### Computed mean nearest-neighbour distance and density for a set of crystals of space group P3m1

The mean nearest-neighbour distance and density shown for these 16 crystals of space group P3m1 are calculated values, obtained with HSE06 in the unnamed code.

\begin{tabular}{lrr}
\hline
crystal & mean nearest-neighbour distance (Å) & density (g/cm³) \\
\hline
PtTeSe & 2.593 & 9.58 \\
Nb3VCN3 & 2.167 & 7.76 \\
ZrHfNb2N4 & 2.208 & 9.61 \\
AlIn5As3P3 & 2.544 & 4.87 \\
ZnS & 2.349 & 4.05 \\
AlIn3As4 & 2.571 & 5.15 \\
NiAuSnSb & 2.634 & 10.44 \\
ZrCdN2 & 2.187 & 6.99 \\
Mg2CdHgTe4 & 2.817 & 5.23 \\
AlIn3Sb3N & 2.530 & 5.50 \\
LaZnAuBi2 & 2.852 & 9.09 \\
InAu2PdSb & 2.775 & 11.26 \\
Zr2Ta2CN & 2.213 & 10.62 \\
CuAuPdSn2 & 2.690 & 10.59 \\
CoNi2Mo2Si4 & 2.324 & 6.48 \\
Al2InSb2As & 2.633 & 4.66 \\
\hline
\end{tabular}

The highest density in the table belongs to InAu2PdSb, at 11.26 g/cm³, and the lowest density to ZnS, at 4.05 g/cm³. There is no obvious trend linking mean nearest-neighbour distance to density among these crystals. Similar mean nearest-neighbour distances, 2.187 Å for ZrCdN2 and 2.213 Å for Zr2Ta2CN, go here with clearly different densities, 6.99 g/cm³ and 10.62 g/cm³. The 4 crystals that contain gold have a mean density of 10.34 g/cm³, against 6.71 g/cm³ for the rest.